### Crystals of space group I4mm: shear modulus and transverse speed of sound

The 17 crystals of space group I4mm in the table below are compared by their shear modulus and transverse speed of sound. Every entry is a calculated value, obtained with MACE-MPA-0 as implemented in MACE 0.3.16.

| crystal | shear modulus (GPa) | transverse speed of sound (km/s) |
|---|---|---|
| TiTaNbC3 | 208 | 4.795 |
| TiNb2CN2 | 141 | 4.459 |
| Zr2NbCN2 | 135 | 4.317 |
| Zr2Ta3C2N3 | 111 | 3.129 |
| Nb2VCN2 | 109 | 3.879 |
| ZrHfCrN3 | 101 | 3.342 |
| YScInN3 | 94 | 3.934 |
| HfVCrN3 | 89 | 3.169 |
| AlCoRu | 79 | 3.094 |
| TiAlRu | 70 | 3.265 |
| PdPt3Si4 | 69 | 2.432 |
| CoNiMo | 68 | 2.685 |
| NiPt3Si4 | 68 | 2.443 |
| VCoNiSi6 | 56 | 3.539 |
| CoNiPtSi6 | 37 | 2.428 |
| KLi2CuO2 | 17 | 2.354 |
| LaInRh2Pb | 13 | 1.159 |

The highest transverse speed of sound in the table belongs to TiTaNbC3 (4.795 km/s), the lowest to LaInRh2Pb (1.159 km/s). There is a general tendency for the shear modulus to be higher where the transverse speed of sound is higher. One departure from the rule concerns VCoNiSi6 and AlCoRu. Although VCoNiSi6 has the higher transverse speed of sound (3.539 km/s, compared with 3.094 km/s), its shear modulus of 56 GPa is lower than the 79 GPa of AlCoRu. Averaged over the 4 crystals that contain niobium, the transverse speed of sound is 4.362 km/s. For the remainder, the average is 2.844 km/s. Whether all of these crystals can be prepared is not something these calculations can settle, and several of them have so far existed only in theory.